### The formation energies of crystals that contain aluminium from calculations

Below, the table shows the formation energies of 14 crystals that contain aluminium, as we calculate them with rev-vdW-DF2 in CP2K. We obtain the mean atomic mass from the formula, not from the calculations.

| crystal | structure | formation energy (eV/atom) | mean atomic mass (u) |
|---|---|---|---|
| Nb3Al3N8 | Pm | −1.0864 | 34 |
| AlGaSbAs | Pmm2 | −0.2636 | 73 |
| Al2Cd | I4/mmm | 0.1052 | 55 |
| Al3BN4 | P-43m | −1.3407 | 18 |
| Al4Se3S | P3m1 | −0.8384 | 47 |
| NbAlBi2Cl2 | P2/m | −0.3892 | 101 |
| Al2In2Sb3N | Cmm2 | −0.0670 | 83 |
| Ti3Nb3Al2C4 | P-3m1 | −0.7655 | 44 |
| TiNbAlC | P-6m2 | −0.7123 | 45 |
| LaAlSi | I4_1md | −0.7027 | 65 |
| AlGaBN3 | P3m1 | −0.4544 | 25 |
| AlRu | NiAs type | −0.3400 | 64 |
| Al3In2B3N8 | Pm | −0.7749 | 28 |
| Al3In2Sb5 | Imm2 | −0.1486 | 92 |

Of all the crystals here, Al2Cd shows the highest formation energy, at 0.1052 eV/atom, while Al3BN4 shows the lowest formation energy, at −1.3407 eV/atom. Crystals with a higher mean atomic mass tend to have a higher formation energy as well. Al4Se3S does not follow this trend. Its mean atomic mass is higher than that of AlGaBN3 (47 u against 25 u), but its formation energy is lower (−0.8384 eV/atom against −0.4544 eV/atom). Averaged over the 3 crystals that contain antimony, the formation energy is −0.1597 eV/atom. For the remaining crystals, the mean is −0.6636 eV/atom.